Calculated work function and mean nearest-neighbour distance of films with (101) faces that contain copper

The table below holds the work function and mean nearest-neighbour distance of 11 films with (101) faces that contain copper, obtained from PBE calculations performed in CP2K.

```
crystal       crystal structure                    film  work function (eV)  mean nearest-neighbour distance (Å)
Cu3SeO2(101)                  –  8 Å, Se at the surface               4.872                                2.003
Ni2CuRu(101)                  –  8 Å, Ru at the surface               5.403                                2.441
CuO(101)                      –   8 Å, O at the surface               5.627                                1.888
NiCu(101)                     –  8 Å, Cu at the surface               5.106                                2.441
Al4CuPt(101)             P4/mmm                  13.4 Å               4.181                                2.511
Al4CuRh(101)                  –  8 Å, Rh at the surface               4.649                                2.461
ZnAl4Cu(101)                  –  8 Å, Zn at the surface               4.230                                2.511
Ni2CuAg(101)                  –  8 Å, Ag at the surface               4.597                                2.441
Al4CuRu(101)                  –  8 Å, Ru at the surface               4.711                                2.429
AlNi2Cu(101)                  –  8 Å, Al at the surface               4.868                                2.441
Al2Cu(101)                    –  8 Å, Cu at the surface               4.399                                2.500
```

In most cases, the work function is smaller where the mean nearest-neighbour distance is larger. Ni2CuRu(101) departs from this trend: its mean nearest-neighbour distance of 2.441 Å exceeds the 2.429 Å of Al4CuRu(101), yet its work function of 5.403 eV is larger than the 4.711 eV of Al4CuRu(101).

The 6 crystals that contain aluminium have a mean work function of 4.506 eV, the others one of 5.121 eV. Among these crystals, the work function of CuO(101) is largest, at 5.627 eV. That of Al4CuPt(101) is smallest, at 4.181 eV.